**Density and volume per atom calculated for crystals of space group P6/mmm that contain nitrogen**

Using VASP 6.6.1 with PBE, we computed the density and volume per atom of 19 crystals of space group P6/mmm that contain nitrogen. The results are listed in the table. The mean atomic mass followed from the formula and was therefore not one of the calculated results.

| crystal | density (g/cm³) | volume per atom (Å³) | mean atomic mass (u) |
|---|---|---|---|
| MgSi4N | 1.6 | 26.3 | 25.11 |
| Mg3Sn2N2 | 3.3 | 24.1 | 48.34 |
| ZrNb2N3 | 4.1 | 21.8 | 53.18 |
| HoMoN2 | 5.6 | 21.6 | 72.22 |
| Zn2SnN | 5.4 | 20.4 | 65.87 |
| ScGa2N3 | 3.2 | 19.5 | 37.74 |
| Zn2GeN2 | 4.3 | 17.8 | 46.28 |
| Si7N | 2.5 | 17.7 | 26.33 |
| ScAl3N3 | 2.3 | 17.5 | 23.99 |
| CaZr3N2 | 5.6 | 17.0 | 56.96 |
| TaNbN2 | 7.6 | 16.4 | 75.47 |
| Y2TaN3 | 6.9 | 16.1 | 66.80 |
| Zn2SnN2 | 5.7 | 16.0 | 55.50 |
| Ta3WN2 | 13.5 | 15.5 | 125.78 |
| Zn2SiN2 | 4.0 | 15.4 | 37.37 |
| Lu2AlN3 | 8.0 | 14.5 | 69.82 |
| Ni3N2 | 5.1 | 13.4 | 40.82 |
| Sc2GaN3 | 4.2 | 13.2 | 33.61 |
| Zr2NbN3 | 6.8 | 13.0 | 52.90 |

I found that a higher density usually went together with a higher mean atomic mass. An exception to this was Zr2NbN3: its density (6.8 g/cm³) was higher than that of Zn2SnN (5.4 g/cm³), but its mean atomic mass (52.90 u) was lower than that of Zn2SnN (65.87 u). The volume per atom explained why Zn2SnN was less dense than Zr2NbN3 despite its heavier atoms: it was 20.4 Å³ for Zn2SnN against 13.0 Å³ for Zr2NbN3. A second departure from the tendency appeared for Ni3N2 against ZrNb2N3. The higher density belonged to Ni3N2 (5.1 g/cm³, compared with 4.1 g/cm³ for ZrNb2N3), but the mean atomic mass we calculated for Ni3N2 (40.82 u) is lower than that for ZrNb2N3 (53.18 u). The lower density of ZrNb2N3 came from the space its atoms occupied. Its volume per atom was 21.8 Å³, compared with 13.4 Å³ for Ni3N2, and this outweighed the higher atomic mass. At the top end, the density of Ta3WN2 was 13.5 g/cm³. At the bottom end was MgSi4N, with a density of 1.6 g/cm³. The density increased steadily along the series Zn2SiN2 4.0 g/cm³, Zn2GeN2 4.3 g/cm³, Zn2SnN2 5.7 g/cm³, in which one element moved down its group.